For 6 films that contain indium I calculated the ionisation energy, band gap and electron affinity with PBEsol, running the calculations in GPAW 26.7.0. The table lists the results. The structures used here had already been relaxed with r2SCAN.

```
crystal          crystal structure    film  ionisation energy (eV)  band gap (eV)  electron affinity (eV)
InCl(001)                     Cmcm  13.4 Å                   4.989          1.706                    3.28
Ga3In2As5(010)                  Cm   4.1 Å                   5.124          1.618                    3.51
GaInSbP(11-20)                P3m1   4.2 Å                   5.129          1.398                    3.73
GaIn2SbAs2(010)                 Cm   4.3 Å                   4.947          1.375                    3.57
NaInSe2(11-20)                R-3m   6.0 Å                   4.669          0.852                    3.82
In2SbAs(11-20)                 R3m   6.7 Å                   4.709          0.344                    4.37
```

The ionisation energy is highest for GaInSbP(11-20), at 5.129 eV, and lowest for NaInSe2(11-20), at 4.669 eV. Most crystals with a higher ionisation energy also come out with a larger band gap. Against this tendency, the band gap of GaInSbP(11-20) (1.398 eV) is smaller than that of InCl(001) (1.706 eV), although GaInSbP(11-20) has a higher ionisation energy (5.129 eV against 4.989 eV). I split the table into the 3 crystals that contain gallium and the others. The mean ionisation energy is 5.067 eV for the first group and 4.789 eV for the second.